The gap between filled and empty levels and distance to the site's neighbours in this table belong to 8 point defects in crystals that contain oxygen and result from calculations with PBE in VASP.

```
crystal,crystal structure,defect,gap between filled and empty levels (eV),mean distance to neighbours (Å)
K2TaNbO6,Fm-3m,"Ca-doped, cell of 30 atoms",0.0,2.792
NaLuO2,I4_1/amd,"Li-doped, cell of 32 atoms",4.3,2.192
CdO,rock salt,"F-doped, cell of 32 atoms",0.0,2.486
Mg5ZnO6,P2/m,8.33% N,0.0,2.136
MgO2,Pa-3,6.25% Cl,1.3,2.165
HfZn2SnO6,R3,"Cd-doped, cell of 40 atoms",2.4,2.193
Ga3InO6,Cm,16.7% Si,0.0,1.674
ZrHfO4,P2_1,"Cu-doped, cell of 24 atoms",0.1,2.171
```

In this table the distance to the site's neighbours does not follow the gap between filled and empty levels in any clear way.